What follows is a table of 14 films with (110) faces. The mean nearest-neighbour distance and surface energy in it were calculated at the SevenNet-0 level with SevenNet.

```
crystal	crystal structure	film	mean nearest-neighbour distance (Å)	surface energy (J/m²)
ZrCoBi(110)	half-Heusler	6.5 Å	2.61	1.123
In2Ge2O7(110)	C2/m	10.6 Å	1.85	0.727
Al3Cu(110)	P4/mmm	5.9 Å	2.62	0.770
AlCo(110)	CsCl type	12.0 Å	2.43	1.986
Al2NiCu2Ag(110)	P4mm	4.3 Å	2.50	1.139
Al5CoNi4(110)	P4/mmm	8.0 Å	2.43	1.272
Rh(110)	fcc	8.0 Å	2.60	1.979
VAlFeCo(110)	F-43m	4.0 Å	2.41	2.157
GaCo2Sn(110)	P4/mmm	6.4 Å	2.51	1.040
TaBO4(110)	I4_1/amd	8.8 Å	1.58	1.352
SnO2(110)	I-42d	10.3 Å	1.99	0.318
NiPt(110)	P4/mmm	5.7 Å	2.59	2.196
Al2O3(110)	C2/m	8.6 Å	1.77	1.733
CrSi2(110)	I4/mmm	8.7 Å	2.43	1.604
```

For these crystals, knowing the surface energy doesn't tell you much about the mean nearest-neighbour distance.